Density and bulk modulus of crystals of three elements

Here we list density and bulk modulus for 15 crystals of three elements. The calculations used PET-OMAD-S and were run in UPET 0.3.1.

| crystal | density (g/cm³) | bulk modulus (GPa) |
|---|---|---|
| Al4InP5 (R3m) | 2.93 | 78.5 |
| LuPd2Si2 (I4/mmm) | 9.04 | 133.9 |
| KNa5Sb2 (P3m1) | 2.67 | 17.8 |
| B3Sb2As (Imm2) | 5.95 | 108.0 |
| TaNbW2 (C2/m) | 16.12 | 224.1 |
| TiMoN2 (P-3m1) | 7.42 | 304.7 |
| AlB5Sb6 (P3m1) | 5.80 | 86.7 |
| RbAg2I3 (Cmcm) | 5.06 | 11.2 |
| SrOs4Sb12 (Im-3) | 9.45 | 92.4 |
| Hf2Nb3N5 (R-3m) | 10.83 | 280.9 |
| RbLiS (P4/nmm) | 3.01 | 26.2 |
| Cu3Au2Sn (C2) | 12.95 | 129.9 |
| Sr2NCl (R-3m) | 4.18 | 50.8 |
| BaAuAs (P6_3/mmc) | 8.49 | 56.7 |
| HfTaB4 (Pmmm) | 11.94 | 249.4 |

- The table shows a trend. Where the bulk modulus is higher, the density is mostly higher.
- The trend does not hold for TiMoN2 and Cu3Au2Sn. Bulk modulus: 304.7 GPa for TiMoN2, 129.9 GPa for Cu3Au2Sn. Density: 7.42 g/cm³ for TiMoN2, 12.95 g/cm³ for Cu3Au2Sn. So TiMoN2 has the higher bulk modulus, but its density is lower.
- For the 3 crystals that contain nitrogen, the bulk modulus averages 212.1 GPa. For the remaining crystals it averages 101.2 GPa.
- Among these crystals, the bulk modulus of TiMoN2 is highest, at 304.7 GPa. The bulk modulus of RbAg2I3 is lowest, at 11.2 GPa.